## Table of density, volume per atom and band gap for crystals that contain bromine

The density, volume per atom and band gap reported here for 16 crystals that contain bromine are calculated values. I obtained them with rev-vdW-DF2, as implemented in Quantum ESPRESSO, and list them in the table.

```
crystal	density (g/cm³)	volume per atom (Å³)	band gap (eV)
InBr3 (C2/m)	4.66	31.61	2.24
Cu2SeBr2 (Pmmm)	4.64	26.17	0.00
PBr3 (P6_3)	3.42	32.87	2.82
NaBr (rock salt)	3.22	26.52	4.09
PdBrCl (R3m)	5.49	22.38	0.00
CdGe2Br6 (P-3m1)	4.61	29.49	2.17
WBiBr (P-6m2)	11.18	23.41	0.00
AuBr (P4_2/ncm)	8.28	27.77	1.39
PdBrCl (P2/c)	4.81	25.51	0.41
RhSBr (Pmmn)	5.40	22.03	0.00
ZrBr4 (P2/c)	4.21	32.43	2.69
PBr2 (P-1)	3.44	30.66	1.81
WPBr (P-6m2)	8.86	18.41	0.00
SnPb3Br8 (P-6m2)	5.01	38.14	2.32
CuBr2 (C2/m)	5.01	24.68	0.00
Ca3SnBr8 (P3m1)	3.70	32.85	2.26
```

Crystals with a larger volume per atom tend to have a larger band gap as well, although the trend is not strict. The trend breaks down for InBr3 relative to NaBr. Its volume per atom is larger, at 31.61 Å³ against 26.52 Å³, but its band gap is smaller, at 2.24 eV against 4.09 eV. The calculated volume per atom is smallest for WPBr, with 18.41 Å³, and largest for SnPb3Br8, with 38.14 Å³.